# Crystals that contain oxygen: effective electron mass and minimum direct gap

The table lists the effective electron mass and minimum direct gap of 9 crystals that contain oxygen, as calculated with optB86b-vdW in VASP 6.6.1. All structures had been relaxed beforehand, with PBE. Calculations like these leave open whether all listed crystals can be made, since some of them exist only on paper.

```
crystal,electron mass (mₑ),minimum direct gap (eV)
AlInCdO4 (Imma),0.21,1.419
ScIn3O6 (R3),0.26,2.141
PbSbAsO6 (P312),0.37,2.394
AlBi3O6 (R3),1.46,2.528
SnSiO4 (P2_1),0.58,2.574
PbSbPO6 (P312),0.39,2.850
SnTe2O6 (Pa-3),0.49,3.263
HfO2 (P2_1/c),1.44,4.006
LaYAl2O6 (R32),1.32,4.599
```

When the crystals are compared by effective electron mass, those with the larger values are mostly found to have a larger minimum direct gap too. An exception is found for AlBi3O6 and SnTe2O6: the effective electron mass of AlBi3O6 is larger (1.46 mₑ against 0.49 mₑ), yet its minimum direct gap is smaller (2.528 eV against 3.263 eV).